**Results for crystals that contain ruthenium: volume per atom and density**

Calculations with GFN1-xTB in tblite 0.8.0 gave the volume per atom and density shown below for 13 crystals that contain ruthenium. No calculation is needed for the mean atomic mass, which follows from the formula.

\begin{tabular}{lrrrr}
\hline
crystal & structure & mean atomic mass (u) & volume per atom (Å³) & density (g/cm³) \\
\hline
Ru2O3 & C2/c & 50.03 & 11.089 & 7.5 \\
RuO2 & I4\_1/amd & 44.36 & 12.182 & 6.0 \\
AlRu7 & Fm-3m & 91.81 & 13.433 & 11.3 \\
CoRu7 & Amm2 & 95.80 & 13.551 & 11.7 \\
NiRu11 & P-6m2 & 97.54 & 14.004 & 11.6 \\
RhRu11 & Pmm2 & 101.22 & 14.087 & 11.9 \\
RhRu7 & P-6m2 & 101.30 & 14.101 & 11.9 \\
RhRu9 & P-6m2 & 101.25 & 14.103 & 11.9 \\
RhRu7 & Amm2 & 101.30 & 14.107 & 11.9 \\
IrRu11 & Pmm2 & 108.67 & 14.134 & 12.8 \\
PtRu11 & Pmm2 & 108.90 & 14.412 & 12.5 \\
Ru9Mo & P-6m2 & 100.56 & 14.548 & 11.5 \\
PtRu9 & P-6m2 & 110.47 & 14.556 & 12.6 \\
\hline
\end{tabular}

The volume per atom ranges from 11.089 Å³ for Ru2O3 to 14.556 Å³ for PtRu9. Sorting by volume per atom shows a tendency: a larger volume per atom is usually paired with a higher mean atomic mass. Ru9Mo departs from the tendency relative to RhRu7 (P-6m2): a larger volume per atom (14.548 Å³ against 14.101 Å³) with a lower mean atomic mass (100.56 u against 101.30 u).